Each of the 11 crystals of space group P3m1 in the table was calculated with PBE+D3(BJ) in the unnamed code, and the columns give the resulting bulk modulus, minimum optical phonon frequency and density.

```
crystal     bulk modulus (GPa)  min. optical phonon at Γ (cm⁻¹)  density (g/cm³)
ScInSiS                     54                            80.90            3.816
ScInGeS                     52                            79.20            4.493
ScInCS                      62                            76.96            4.138
NaInBr4                     26                            32.09            4.588
Hf2Se3S                     37                            23.77            7.335
BiPTe2                      50                            22.47            7.369
BiSbTe2                     42                            21.77            7.507
GaIn3Se2S2                  29                            20.07            4.980
In4TeSe2S                   27                            19.41            5.390
Zr2Te3Se                    35                            18.68            6.341
In4Se3S                     27                            18.03            5.266
```

Most crystals with a higher bulk modulus also show a higher minimum optical phonon frequency, although the pattern is not strict. Compare Zr2Te3Se and NaInBr4: the bulk modulus is 35 GPa for Zr2Te3Se and 26 GPa for NaInBr4, yet the minimum optical phonon frequency of Zr2Te3Se, 18.68 cm⁻¹, is lower than that of NaInBr4, 32.09 cm⁻¹. The minimum optical phonon frequency ranges from 18.03 cm⁻¹ for In4Se3S to 80.90 cm⁻¹ for ScInSiS.